**Values of density and volume per atom in crystals of space group P4/mmm that contain ruthenium**

For 14 crystals of space group P4/mmm that contain ruthenium I have put together the density and volume per atom below. None of these numbers are measured. They come from PBE calculations run in VASP 6.6.1. I should add that the mean atomic mass was not calculated in the runs. You get it from the formula alone.

```
crystal    density (g/cm³)  mean atomic mass (u)  volume per atom (Å³)
Ta5Ru                 15.9                 167.6                  17.5
RuS2                   5.6                  55.1                  16.3
TiRu4Ge               10.2                  87.5                  14.3
InRu2                 10.1                 105.7                  17.4
ZrRu4Si                8.5                  87.3                  17.1
Co3Ru2Si5              7.5                  51.9                  11.6
AlRu5                 10.6                  88.7                  13.9
RbRuB2                 6.0                  52.0                  14.5
NbRu2N3                7.2                  56.2                  12.9
Ru                    10.6                 101.1                  15.8
MgRuO                  6.1                  47.1                  12.8
LiRu                   6.7                  54.0                  13.5
Co2RuSi3               7.4                  50.5                  11.4
TaRu5                 13.0                 114.4                  14.6
```

As a rough guide, the crystals whose volume per atom is larger are mostly also the ones whose mean atomic mass is higher. Compare RuS2 with AlRu5: the volume per atom is 16.3 Å³ for RuS2 and 13.9 Å³ for AlRu5, so RuS2 has the larger volume per atom. Even so, its mean atomic mass of 55.1 u is lower than the 88.7 u of AlRu5. Although Ta5Ru and InRu2 hardly differ in volume per atom (17.5 Å³, 17.4 Å³), they differ clearly in mean atomic mass (167.6 u, 105.7 u). The volume per atom is largest for Ta5Ru (17.5 Å³) and smallest for Co2RuSi3 (11.4 Å³).

As a rule, PBE gives slightly too large volumes, and the densities are correspondingly a bit too low.